I calculated the maximum zone-centre phonon frequency without LO shift and volume per atom for 10 crystals of space group Immm with PET-OMat-S, using UPET, and list the results below.

```
crystal,"max. phonon at Γ, no LO shift (cm⁻¹)",volume per atom (Å³)
CrB4,910,7.4
ZrW2N3,688,10.9
Ti5CN4,636,9.7
Cr3CN2,622,8.8
InPS3,618,26.8
Zr3CN2,565,12.4
Ti3Nb2N5,561,10.2
Zr3Hf2N5,502,11.9
TbIrSi2,417,18.0
Sc2AlP3,338,18.1
```

Crystals with a higher maximum zone-centre phonon frequency without LO shift mostly have a smaller volume per atom. InPS3 goes against this. Its maximum zone-centre phonon frequency without LO shift is higher than that of Zr3Hf2N5 (618 cm⁻¹ against 502 cm⁻¹), yet its volume per atom is larger (26.8 Å³ against 11.9 Å³). Of all entries, InPS3 shows the largest volume per atom (26.8 Å³) and CrB4 the smallest (7.4 Å³).